## Results for films that contain bromine: electron affinity and minimum direct gap

Listed below are the electron affinity and minimum direct gap of 18 films that contain bromine, each computed at the PBEsol level with VASP.

| crystal | crystal structure | film | electron affinity (eV) | minimum direct gap (eV) |
|---|---|---|---|---|
| CuBr(110) | zinc blende | 11.9 Å | 4.1 | 1.24 |
| Rb2IBr(110) | P4/mmm | 17.7 Å | 1.8 | 3.98 |
| CsPbBr3(010) | Pnma | 4.5 Å | 2.5 | 3.81 |
| K2SBr2O5(11-20) | – | 12 Å, S at the surface | 3.3 | 3.28 |
| CsSrBr3(100) | Pnma | 16.8 Å | 2.5 | 4.12 |
| Cs2PtBr4F2(110) | – | 8 Å, F at the surface | 4.2 | 1.65 |
| Sr2MgH5Br(10-10) | – | 9 Å, Br at the surface | 2.5 | 2.01 |
| LiCuBr2(100) | Pmn2_1 | 6.0 Å | 2.9 | 2.44 |
| Hg2PBr(11-20) | R3m | 8.6 Å | 4.2 | 1.16 |
| Cd2AsBr(11-20) | P3m1 | 6.7 Å | 4.2 | 1.11 |
| AlAuAsBr(010) | Cc | 9.1 Å | 3.6 | 1.76 |
| Cs2PtH2Br4(110) | – | 8 Å, H at the surface | 3.0 | 2.56 |
| Li2BrF(11-20) | – | 8 Å, F at the surface | 1.5 | 4.87 |
| Na2Li3Br5(001) | – | 14 Å, Na at the surface | 1.4 | 4.69 |
| Li2IBr(11-20) | – | 8 Å, I at the surface | 2.2 | 4.54 |
| PbBr2(100) | rutile | 7.0 Å | 3.6 | 3.16 |
| Cu2BrCl(010) | Pmc2_1 | 19.9 Å | 4.3 | 0.80 |
| CuAgBrCl(11-20) | P3m1 | 6.0 Å | 4.1 | 1.52 |

Crystals with a larger electron affinity generally had a smaller minimum direct gap, although the trend was not strict. Compared with Sr2MgH5Br(10-10), K2SBr2O5(11-20) had a larger electron affinity (3.3 eV against 2.5 eV) but a larger minimum direct gap (3.28 eV against 2.01 eV), contrary to the trend. Grouping the crystals showed that the 4 that contain lithium had an average electron affinity of 2.0 eV, while the remaining ones had an average of 3.4 eV. Among these crystals, the electron affinity reached its maximum of 4.3 eV for Cu2BrCl(010) and its minimum of 1.4 eV for Na2Li3Br5(001).